### Crystals that contain palladium and their density and bulk modulus

This table covers density and bulk modulus for 11 crystals that contain palladium. The numbers come from calculations. They were run in UPET with PET-MAD-S 1.6.

| crystal | density (g/cm³) | bulk modulus (GPa) |
|---|---|---|
| Rb4PdPtCl8 (I4/mmm) | 3.41 | 12.77 |
| Al5Pd (I4/mcm) | 4.01 | 98.13 |
| YPdGe (half-Heusler) | 6.81 | 92.06 |
| ZnCd2Pd (Pmm2) | 9.54 | 88.60 |
| PdSn2Pb2 (P2/c) | 9.61 | 48.11 |
| Cd3Pd (Cu3Au type) | 9.88 | 84.63 |
| HfPdGe2 (P4/mmm) | 10.89 | 111.70 |
| ThPd (Pnma) | 11.64 | 103.03 |
| Zn2PdPt (Pmmm) | 12.78 | 150.94 |
| ZnPdIr2B2 (Cc) | 13.00 | 215.68 |
| Pd2Pt4Si3 (Amm2) | 13.74 | 156.04 |

The density and the bulk modulus tend to rise together. A higher density usually comes with a higher bulk modulus. Some crystals may not follow. Not every pair fits. PdSn2Pb2 has the higher density, 9.61 g/cm³ compared with 4.01 g/cm³ for Al5Pd. Its bulk modulus, 48.11 GPa, is lower than the 98.13 GPa of Al5Pd. Split the table into two groups. The 3 crystals that contain zinc have a mean bulk modulus of 151.74 GPa. The rest average 88.31 GPa.